For 12 crystals of four elements, the mean nearest-neighbour distance and density listed in the table are results of calculations carried out with VASP at the LDA level. The mean atomic mass given in the table is not a calculated result but follows directly from the chemical formula.

```
crystal      structure  mean atomic mass (u)  mean nearest-neighbour distance (Å)  density (g/cm³)
Zr2HfWF12         R-3m                  48.3                                 2.01              4.9
Al2In2SbAs3       Amm2                  78.8                                 2.53              5.0
LaNbSi2O8        I-4m2                  34.7                                 1.73              5.0
Zn4CdSe2S3         R3m                  62.8                                 2.35              5.0
Sc2AlInO6           R3                  32.8                                 1.96              5.1
Sr2ZrPdO6        Fm-3m                  46.9                                 2.12              6.2
SrNb2SnO6       P4/mmm                  48.8                                 2.16              6.4
Ca2HfSnO6       P2_1/c                  47.3                                 2.10              6.5
Al8Co3Ni4Rh     P4/mmm                  45.6                                 2.45              6.6
TaV5Si2C4        P-3m1                  45.0                                 2.11              7.1
BaSrPt2As2       P-6m2                 127.5                                 2.74              8.9
NiPtSiGe        Pmn2_1                  88.6                                 2.38             10.6
```

Taken together, the entries show the mean nearest-neighbour distance growing with the mean atomic mass in most cases, so that a higher mean atomic mass mostly goes with a larger mean nearest-neighbour distance. A counterexample is provided by Zr2HfWF12, whose mean atomic mass is higher than that of Al8Co3Ni4Rh (48.3 u against 45.6 u) while its mean nearest-neighbour distance is smaller (2.01 Å against 2.45 Å). The largest mean nearest-neighbour distance in the set belongs to BaSrPt2As2 (2.74 Å), and the smallest to LaNbSi2O8 (1.73 Å).